Using SIESTA with PBE, we computed the densities of states near the Fermi level of 17 crystals of space group I4/mmm that contain nitrogen. The table gives the values. We did not relax the structures again. They had been relaxed earlier with PBEsol. Unlike the other columns, the mean atomic mass followed directly from the formula.

<table>
<tr><th>crystal</th><th>DOS within 0.2 eV of the Fermi level (states/eV per atom)</th><th>mean atomic mass (u)</th></tr>
<tr><td>Mo4N3</td><td>0.89</td><td>60.8</td></tr>
<tr><td>Ta2V3CN4</td><td>0.62</td><td>58.3</td></tr>
<tr><td>HfV2N3</td><td>0.61</td><td>53.7</td></tr>
<tr><td>TaNb2N3</td><td>0.45</td><td>68.1</td></tr>
<tr><td>CaCd2N2</td><td>0.44</td><td>58.6</td></tr>
<tr><td>Hf2Cr3N5</td><td>0.42</td><td>58.3</td></tr>
<tr><td>Hf4N3</td><td>0.42</td><td>108.0</td></tr>
<tr><td>Nb4N3</td><td>0.41</td><td>59.1</td></tr>
<tr><td>ZrHfTi2N4</td><td>0.39</td><td>52.7</td></tr>
<tr><td>Ti3Nb2N5</td><td>0.39</td><td>39.9</td></tr>
<tr><td>ZrTi2N3</td><td>0.37</td><td>38.2</td></tr>
<tr><td>HfTa2Nb2N5</td><td>0.36</td><td>79.6</td></tr>
<tr><td>Zr2HfN3</td><td>0.30</td><td>67.2</td></tr>
<tr><td>Zr2HfCN2</td><td>0.25</td><td>66.8</td></tr>
<tr><td>ZnCd2N2</td><td>0.09</td><td>63.6</td></tr>
<tr><td>InBi3N4</td><td>0.09</td><td>99.7</td></tr>
<tr><td>YSc2N3</td><td>0.02</td><td>36.8</td></tr>
</table>

Mo4N3 came out with the highest density of states near the Fermi level, 0.89 states/eV per atom, while YSc2N3 had the lowest density of states near the Fermi level, 0.02 states/eV per atom. Across the table, the mean atomic mass gave no clear indication of the density of states near the Fermi level.

Some of these crystals exist only on paper, and calculations of this kind do not tell whether they can be made.